**Films that contain iron compared by maximum atomic spin moment, work function and density of states near the Fermi level**

Using PBE in CP2K, we obtained the maximum atomic spin moment, work function and density of states near the Fermi level of 7 films that contain iron. The table shows them. We used structures relaxed with PBEsol.

| crystal | crystal structure | film | max. spin moment of an atom (μB) | work function (eV) | DOS within 0.2 eV of the Fermi level (states/eV per atom) |
|---|---|---|---|---|---|
| Fe3Ge(111) | Cu3Au type | 4.2 Å | 2.5 | 4.605 | 1.04 |
| FeB4(010) | Pnnm | 7.9 Å | 0.7 | 5.842 | 0.32 |
| FeCo2Si(110) | Heusler | 5.9 Å | 3.1 | 4.602 | 0.70 |
| MnFeNi3(100) | – | 7 Å, Mn at the surface | 4.1 | 4.225 | 0.86 |
| MgFeRh2(110) | – | 8 Å, Mg at the surface | 3.3 | 4.157 | 0.64 |
| FeB(001) | Cmcm | 5.9 Å | 2.1 | 4.948 | 0.68 |
| FeW3(110) | Fm-3m | 8.7 Å | 2.2 | 4.798 | 0.97 |

Crystals with a larger maximum atomic spin moment tend to have a smaller work function. MnFeNi3(100) and MgFeRh2(110) go against this trend. The maximum atomic spin moment of MnFeNi3(100) is larger (4.1 μB against 3.3 μB). Yet its work function is larger: 4.225 eV against 4.157 eV. The maximum atomic spin moment is largest for MnFeNi3(100), at 4.1 μB, and smallest for FeB4(010), at 0.7 μB.